### Calculated effective hole mass and minimum direct gap of crystals of space group Cm that contain selenium

The following table gives calculated values of effective hole mass and minimum direct gap for 15 crystals of space group Cm that contain selenium. The calculations were carried out in VASP at the PBE+D3(BJ) level. No calculation was needed for the mean atomic mass, which is obtained directly from the chemical formula.

| crystal | mean atomic mass (u) | hole mass (mₑ) | minimum direct gap (eV) |
|---|---|---|---|
| W4SeS7 | 86.6 | 0.664 | 1.4 |
| Ga5In3TeSe7 | 85.8 | 0.154 | 0.5 |
| Mo2TeSeS2 | 77.1 | 0.843 | 1.2 |
| WMo2Se4S2 | 84.0 | 0.829 | 1.2 |
| WMo3Se4S4 | 76.3 | 0.827 | 1.3 |
| Ga5In3Se8 | 82.8 | 0.162 | 0.5 |
| PtSn2SeS5 | 74.6 | 0.464 | 1.2 |
| AlInSe2 | 74.9 | 0.335 | 1.2 |
| Sc3BiTe5Se | 106.1 | 0.269 | 0.5 |
| Hf5Se7S3 | 102.8 | 0.322 | 0.6 |
| Ga5InSe4S2 | 70.3 | 0.250 | 0.9 |
| Mo2TeSe3 | 92.7 | 1.052 | 1.1 |
| PtSn2Se5S | 95.5 | 0.225 | 0.8 |
| GaIn5Se5S | 89.2 | 0.154 | 0.5 |
| Ga8Te3Se3S2 | 77.6 | 0.221 | 0.6 |

The minimum direct gap and the effective hole mass broadly rise together: crystals whose minimum direct gap is larger usually also have a larger effective hole mass. Not all crystals follow the trend, as W4SeS7 and Mo2TeSe3 show. The minimum direct gap is larger for W4SeS7 (1.4 eV versus 1.1 eV), but the effective hole mass of W4SeS7, 0.664 mₑ, is smaller than that of Mo2TeSe3, 1.052 mₑ. For the 4 crystals that contain molybdenum, the mean effective hole mass is 0.888 mₑ, and for all other crystals in the table it is 0.293 mₑ.